The table below lists 9 crystals of space group Cm with their effective hole mass and formation energy. All values were calculated with PBE in Quantum ESPRESSO.

<table>
<tr><th>crystal</th><th>hole mass (mₑ)</th><th>formation energy (eV/atom)</th></tr>
<tr><td>HfSi2GeO8</td><td>4.108</td><td>-2.41</td></tr>
<tr><td>MgZn3CdO5</td><td>0.506</td><td>-1.55</td></tr>
<tr><td>Sc3AlInN5</td><td>0.504</td><td>-1.25</td></tr>
<tr><td>ZrHf2SiSe8</td><td>1.458</td><td>-0.91</td></tr>
<tr><td>CsK3Se6</td><td>1.897</td><td>-0.81</td></tr>
<tr><td>NaLiSi2Ge2N6</td><td>1.625</td><td>-0.64</td></tr>
<tr><td>Al8SbP7</td><td>0.327</td><td>-0.54</td></tr>
<tr><td>ZnCdHgS3</td><td>0.209</td><td>-0.52</td></tr>
<tr><td>Ga8SbP7</td><td>0.190</td><td>-0.36</td></tr>
</table>

Crystals with a higher formation energy tend to have a smaller effective hole mass, though not in every case. An example that breaks the pattern: CsK3Se6 (formation energy -0.81 eV/atom, effective hole mass 1.897 mₑ) and MgZn3CdO5 (formation energy -1.55 eV/atom, effective hole mass 0.506 mₑ). Although the formation energy of CsK3Se6 is higher, its effective hole mass is larger. The highest formation energy in the table belongs to Ga8SbP7 (-0.36 eV/atom). The lowest formation energy belongs to HfSi2GeO8 (-2.41 eV/atom).